The table below collects the lattice parameter a and density for 17 crystals of space group Fm-3m that contain oxygen, computed with PET-OMat-S in UPET. As for the mean atomic mass, that's read straight off the formula rather than computed.

```
crystal,mean atomic mass (u),a (Å),density (g/cm³)
Sr2CaMoO6,40.73,8.323,4.69
BaCaTi2O6,36.91,7.931,4.91
BaCaZr2O6,45.59,8.375,5.15
Ba2CaMoO6,50.67,8.477,5.53
BaSrZr2O6,50.34,8.410,5.62
Ca2TiReO6,41.02,7.849,5.63
Sr2TiBiO6,52.81,8.321,6.09
Ba2FeMoO6,52.24,8.231,6.22
Sr2CdWO6,56.75,8.346,6.48
ReWO6,58.26,7.657,6.90
La2FeCoO6,48.86,7.737,7.01
Ba2TiPbO6,62.57,8.373,7.08
Ba2ZrHfO6,64.04,8.436,7.09
BaCaHf2O6,63.04,8.305,7.31
Cs2AuPtO6,75.39,8.589,7.90
TiAlBi2O6,58.88,7.766,8.35
NiWPb2O6,75.29,8.052,9.58
```

Sorting these crystals by lattice parameter a tells us nothing clear about their mean atomic mass. Nothing in the table has a lattice parameter a above that of Cs2AuPtO6, 8.589 Å, or below that of ReWO6, 7.657 Å. For BaCaTi2O6 7.931 Å, BaCaZr2O6 8.375 Å, BaCaHf2O6 8.305 Å, where one element steps down a group, the lattice parameter a does not rise or fall consistently from one crystal to the next.